### Results for crystals of two elements: mean nearest-neighbour distance, minimum direct gap and density

Below you find the mean nearest-neighbour distance, minimum direct gap and density for 15 crystals of two elements. The numbers are calculated values. We used optB88-vdW in VASP. The mean atomic mass is listed for comparison. It is worked out from the formula alone.

| crystal | structure | mean nearest-neighbour distance (Å) | minimum direct gap (eV) | density (g/cm³) | mean atomic mass (u) |
|---|---|---|---|---|---|
| BeO | wurtzite | 1.6528 | 7.744 | 3.0 | 13 |
| CO2 | Pbcn | 1.1735 | 6.490 | 1.8 | 15 |
| MgO2 | Pa-3 | 1.7075 | 3.892 | 3.3 | 19 |
| BSe | R-3m | 1.8965 | 2.979 | 4.5 | 45 |
| CdBr2 | R-3m | 2.8142 | 2.687 | 5.1 | 91 |
| Na2O | antifluorite | 2.3944 | 2.096 | 2.4 | 21 |
| SiS2 | CdI2 type | 2.3273 | 1.962 | 2.8 | 31 |
| Se2C | Cmce | 1.7129 | 1.917 | 3.3 | 57 |
| Si3Ge | R3m | 2.3794 | 1.071 | 3.1 | 39 |
| YN | P6_3/mmc | 2.3186 | 1.016 | 5.0 | 51 |
| SnSe2 | CdI2 type | 2.7584 | 0.634 | 5.7 | 92 |
| Bi2S3 | R-3m | 2.8050 | 0.624 | 6.4 | 103 |
| HgTe | P3_221 | 2.7742 | 0.588 | 8.5 | 164 |
| Cu2O | Pn-3m | 1.8604 | 0.576 | 6.0 | 48 |
| InP | wurtzite | 2.5755 | 0.369 | 4.6 | 73 |

Compare the density with the mean atomic mass. On the whole, a higher density comes with a higher mean atomic mass. Take Cu2O and InP. The density of Cu2O is higher, 6.0 g/cm³ against 4.6 g/cm³. But its mean atomic mass is lower, 48 u against 73 u. The crystal InP has heavier atoms than Cu2O, yet a lower density. The reason is space. Each atom in InP has a volume of 26.4 Å³, while in Cu2O it is 13.2 Å³.